Mean nearest-neighbour distance, interlayer binding energy, layer spacing and minimum direct gap, computed for sheets that contain sulfur

Calculations with rev-vdW-DF2 in VASP 6.6.1 gave the mean nearest-neighbour distance, interlayer binding energy, layer spacing and minimum direct gap of 7 sheets that contain sulfur shown in the table.

```
crystal,form,mean nearest-neighbour distance (Å),binding energy of the two layers (J/m²),layer spacing (Å),minimum direct gap (eV)
Ge2Sb2S5,"parallel, S over Sb",2.69,0.286,15.6918,0.545
SnBiSbS4,"parallel, S over S",2.78,0.169,13.6082,0.838
Bi2S3,"turned 180°, S over Bi",2.79,0.285,9.3689,0.782
GaInS2,"parallel, S over a hollow",2.45,0.253,8.0035,1.399
GaS,"parallel, S over Ga",2.35,0.255,7.7381,2.088
WS2,"parallel, S over S",2.42,0.232,6.8070,1.876
WTeS,"parallel, S over W",2.53,0.386,6.5927,0.501
```

The data show a general tendency for minimum direct gap to fall as interlayer binding energy rises. The tendency does not hold for GaS compared with SnBiSbS4. Although GaS has the higher interlayer binding energy (0.255 J/m², against 0.169 J/m² for SnBiSbS4), its minimum direct gap of 2.088 eV is larger than the 0.838 eV of SnBiSbS4. Interlayer binding energy: maximum 0.386 J/m² for WTeS, minimum 0.169 J/m² for SnBiSbS4. For GaInS2 and GaS, interlayer binding energy is nearly the same, 0.253 J/m² and 0.255 J/m². Minimum direct gap, at 1.399 eV and 2.088 eV, is clearly different.